PBE calculations in the unnamed plane-wave code supplied the volume per atom and density of the 14 crystals with the rutile structure in the following table. The mean atomic mass is not a calculated result. It follows directly from the chemical formula.

| crystal | mean atomic mass (u) | volume per atom (Å³) | density (g/cm³) |
|---|---|---|---|
| CsTl2 | 181 | 62.78 | 4.8 |
| ZnTl2 | 158 | 30.20 | 8.7 |
| InCd2 | 113 | 32.23 | 5.8 |
| ScCd2 | 90 | 30.86 | 4.8 |
| IrF2 | 77 | 13.56 | 9.4 |
| AlRu2 | 76 | 16.96 | 7.5 |
| HfO2 | 70 | 12.84 | 9.1 |
| Zr2B | 64 | 18.85 | 5.7 |
| CdSi2 | 56 | 24.44 | 3.8 |
| Be2Te | 49 | 21.55 | 3.7 |
| Ni2C | 43 | 9.70 | 7.4 |
| RhH2 | 35 | 7.54 | 7.7 |
| Si2C | 23 | 12.20 | 3.1 |
| SiC2 | 17 | 10.15 | 2.8 |

Sorting the table by volume per atom shows the mean atomic mass increasing for the most part. An exception is CdSi2: its volume per atom is larger than that of IrF2 (24.44 Å³ against 13.56 Å³), yet its mean atomic mass is lower (56 u against 77 u). CsTl2 shows the largest volume per atom in the table (62.78 Å³), RhH2 the smallest (7.54 Å³). Averaged over the 3 crystals that contain carbon, the volume per atom is 10.68 Å³, against 24.71 Å³ for the others. Volumes calculated with PBE tend to be a little larger than measured ones, so the densities come out slightly low.